# A table of computed defect formation energy and gap between filled and empty levels for point defects in crystals that contain oxygen

Using PBE in Quantum ESPRESSO, we computed the defect formation energy and gap between filled and empty levels of 15 point defects in crystals that contain oxygen. The table summarizes these results.

```
crystal,crystal structure,defect,defect formation energy (eV),gap between filled and empty levels (eV)
Mg4NbAlO8,I-4,"H interstitial, cell of 29 atoms",1.5,0.000
HfSn3O8,Pmmm,"Sn vacancy (site 1 of 3), cell of 23 atoms",11.7,0.000
KLiTa2O6,Pmm2,"O vacancy (next to 2 Ta), cell of 29 atoms",6.3,0.000
InGaZnO4,R3m,"In interstitial, +0.8% biaxial strain in the (0001) plane, cell of 29 atoms",5.1,0.000
MgZnGa4O8,F-43m,"Zn-on-Ga antisite, cell of 28 atoms",2.9,0.000
LaYAlGaO6,R3,"Ga vacancy, cell of 39 atoms",8.5,0.000
Y2TaNbO8,P2,"O vacancy (site 2 of 4), cell of 23 atoms",6.2,0.706
Li3VO4,Pmn2_1,"O vacancy (site 3 of 3), cell of 31 atoms",5.5,0.966
NaLiTaNbO6,C2,"O vacancy (site 3 of 3), cell of 29 atoms",5.5,1.083
ZrO2,fluorite,"H interstitial, cell of 25 atoms",2.8,1.499
ZrTiN2O,Cc,"Ti-on-Zr antisite, cell of 30 atoms",1.0,1.650
BaTiO3,Amm2,"O interstitial, cell of 31 atoms",1.6,2.309
HfTiO4,P-42_1m,"Hf-on-Ti antisite, cell of 24 atoms",-1.4,2.467
RbClO3,R3m,"O vacancy, cell of 34 atoms",1.0,3.341
La3YO6,P3m1,"O interstitial, cell of 31 atoms",0.5,3.723
```

We separate the 3 crystals that contain gallium from the rest. Their mean gap between filled and empty levels is 0.000 eV, against 1.479 eV for the others. A larger gap between filled and empty levels usually goes with a lower defect formation energy in this set. The trend does not hold for the O vacancy in NaLiTaNbO6 and the H interstitial in Mg4NbAlO8. The O vacancy in NaLiTaNbO6 has a gap between filled and empty levels of 1.083 eV, which is larger than the 0.000 eV of the H interstitial in Mg4NbAlO8. Its defect formation energy of 5.5 eV is still higher than the 1.5 eV of the H interstitial in Mg4NbAlO8. We consider neutral defects only. Their energies assume exchange of atoms with the pure elements.